Here we turn to 9 crystals that contain tellurium. Their density and volume per atom, as calculated with r2SCAN-L in VASP, are listed in the table that follows. The mean atomic mass in the table is not a result of the calculations but follows directly from the formula.

| crystal | density (g/cm³) | volume per atom (Å³) | mean atomic mass (u) |
|---|---|---|---|
| CdCu2GeTe4 (I-42m) | 5.9 | 28.992 | 102.82 |
| Zn3TeS2 (P3m1) | 4.8 | 22.453 | 64.64 |
| MgHgTe2 (I-42d) | 5.7 | 34.742 | 120.02 |
| Ca2MgTe3 (Cc) | 3.4 | 39.869 | 81.21 |
| AlCuTe2 (I-42d) | 5.2 | 27.484 | 86.43 |
| Al2TeS (P4/mmm) | 4.2 | 21.352 | 53.41 |
| PbTe (Cmcm) | 7.8 | 35.606 | 167.40 |
| MgTe (R3m) | 3.8 | 33.272 | 75.95 |
| AlTe (rock salt) | 5.2 | 24.776 | 77.29 |

In most cases, a crystal with a larger volume per atom also has a higher mean atomic mass, though this should be read as a tendency rather than a strict rule. The tendency does not hold for Ca2MgTe3 and CdCu2GeTe4. With a larger volume per atom (39.869 Å³ against 28.992 Å³), Ca2MgTe3 still has a lower mean atomic mass (81.21 u against 102.82 u).

Splitting the table into the 3 crystals that contain magnesium and those that do not, we find mean values of the volume per atom of 35.961 Å³ and 26.777 Å³ respectively. In the table, Ca2MgTe3 has the largest volume per atom and Al2TeS the smallest, with values of 39.869 Å³ and 21.352 Å³ respectively.